For 14 crystals of space group I-42d we calculated the Poisson's ratio and heat capacity at 300 K with PET-OMAD-S, using UPET, and collected the results in the table below.

| crystal | Poisson's ratio | isobaric heat capacity at 300 K (J/(K·mol of atoms)) |
|---|---|---|
| InCuTe2 | 0.333 | 24.31 |
| TlCuSe2 | 0.352 | 24.25 |
| CdSnAs2 | 0.302 | 23.90 |
| ZnSnAs2 | 0.286 | 23.73 |
| In2AsP | 0.292 | 23.25 |
| LiTlSe2 | 0.324 | 23.24 |
| CdSiAs2 | 0.293 | 22.89 |
| CuGeP2 | 0.397 | 22.18 |
| LiGaS2 | 0.294 | 21.78 |
| GaInN2 | 0.296 | 18.92 |
| MgGeN2 | 0.283 | 17.48 |
| SiO2 | 0.040 | 15.30 |
| InBN2 | 0.270 | 15.07 |
| LiPN2 | 0.203 | 14.70 |

As a rule, the heat capacity at 300 K is higher where the Poisson's ratio is higher. This is a tendency, not a strict law. CuGeP2 and CdSnAs2 are an example where the tendency fails: the Poisson's ratio of CuGeP2 is higher (0.397 against 0.302), and still its heat capacity at 300 K, 22.18 J/(K·mol of atoms), is lower than the 23.90 J/(K·mol of atoms) found for CdSnAs2. ZnSnAs2 and MgGeN2 have nearly the same Poisson's ratio (0.286 and 0.283) but clearly different heat capacities at 300 K: 23.73 J/(K·mol of atoms) and 17.48 J/(K·mol of atoms).